For 10 crystals of space group P3m1 we calculated Young's modulus and formation energy with PBEsol, using the unnamed code, and collected the results in the table.

| crystal | Young's modulus (GPa) | formation energy (eV/atom) |
|---|---|---|
| AgRhRu2 | 275 | 0.1911 |
| SiGe11 | 116 | 0.0196 |
| In6SbAs5 | 63 | −0.1590 |
| Hg6TeSeS4 | 38 | −0.1689 |
| Ga5InAs6 | 94 | −0.2651 |
| AlGa3P2N2 | 138 | −0.3103 |
| TaGaN2 | 185 | −0.5269 |
| AlGa5N6 | 274 | −0.7314 |
| Ta2NbCN2 | 535 | −1.0007 |
| MgZnHgO3 | 73 | −1.4038 |

AgRhRu2 tops the table in formation energy with 0.1911 eV/atom, while MgZnHgO3 comes last with −1.4038 eV/atom. Knowing the formation energy of a crystal in this table tells little about its Young's modulus. These results do not show that each crystal can be made. Some of them exist only on paper.